**Crystals of space group P-4m2, with calculated minimum direct gaps**

For 14 crystals of space group P-4m2 we calculated the minimum direct gaps with mBJ, using VASP, and collected the results in the table below. The crystal structures were relaxed beforehand with a different method, PBEsol. Keep in mind that the mean atomic mass is fixed by the formula alone and is not a calculated result.

<table>
<tr><th>crystal</th><th>mean atomic mass (u)</th><th>minimum direct gap (eV)</th></tr>
<tr><td>HgCdSe2</td><td>117.7</td><td>0.9</td></tr>
<tr><td>InAlSb2</td><td>96.3</td><td>1.2</td></tr>
<tr><td>Li4Hf2SiGeO10</td><td>35.9</td><td>6.8</td></tr>
<tr><td>Li4Ti2SiGeO10</td><td>21.3</td><td>5.0</td></tr>
<tr><td>GaAlN2</td><td>31.2</td><td>3.9</td></tr>
<tr><td>Zr3GeO8</td><td>39.5</td><td>2.5</td></tr>
<tr><td>Zr3HfO8</td><td>48.3</td><td>5.2</td></tr>
<tr><td>GaAlSb2</td><td>85.1</td><td>1.2</td></tr>
<tr><td>Li4Zr2SiGeO10</td><td>26.2</td><td>5.9</td></tr>
<tr><td>ZrHf3O8</td><td>62.9</td><td>5.5</td></tr>
<tr><td>LuTaO4</td><td>70.0</td><td>3.8</td></tr>
<tr><td>Zr2HfTiO8</td><td>44.7</td><td>3.4</td></tr>
<tr><td>Mn2SeO</td><td>51.2</td><td>1.4</td></tr>
<tr><td>ZrHf2TiO8</td><td>52.0</td><td>3.4</td></tr>
</table>

The minimum direct gap and the mean atomic mass mostly move in opposite directions: a larger minimum direct gap usually comes with a lower mean atomic mass. ZrHf3O8 and Zr3GeO8 are an example where the tendency fails: the minimum direct gap of ZrHf3O8 is larger (5.5 eV against 2.5 eV), and still its mean atomic mass, 62.9 u, is higher than the 39.5 u found for Zr3GeO8. Of the crystals listed, Li4Hf2SiGeO10 has the largest minimum direct gap (6.8 eV) and HgCdSe2 the smallest (0.9 eV).